**Table of films that contain vanadium with density of states near the Fermi level and work function**

Below are 8 films that contain vanadium with their density of states near the Fermi level and work function. All values are calculated: PBE, run in CP2K. I relaxed all crystal structures with PBEsol before these calculations.

| crystal | crystal structure | film | DOS within 0.2 eV of the Fermi level (states/eV per atom) | work function (eV) |
|---|---|---|---|---|
| NbVN2(110) | Cmc2_1 | 11.8 Å | 0.504 | 2.75 |
| Ta3V2C5(001) | Immm | 15.3 Å | 0.536 | 4.19 |
| ScVSi4(110) | F222 | 8.3 Å | 0.640 | 3.93 |
| NbVS4(100) | Cmmm | 12.3 Å | 0.690 | 5.01 |
| Ta3Nb2V(010) | – | 14 Å, V at the surface | 1.488 | 4.58 |
| VNi3(100) | I4/mmm | 5.2 Å | 1.421 | 4.53 |
| VMo3(010) | Cmmm | 8.8 Å | 0.851 | 4.23 |
| TiVSi2(010) | Cmmm | 8.4 Å | 0.778 | 3.94 |

NbVS4(100) has the largest work function in the table, 5.01 eV. NbVN2(110) has the smallest, 2.75 eV. A larger work function tends to go with a higher density of states near the Fermi level, though not in every case. NbVS4(100) and VNi3(100) go against this. NbVS4(100) has the larger work function (5.01 eV against 4.53 eV), yet its density of states near the Fermi level is lower: 0.690 states/eV per atom against 1.421 states/eV per atom.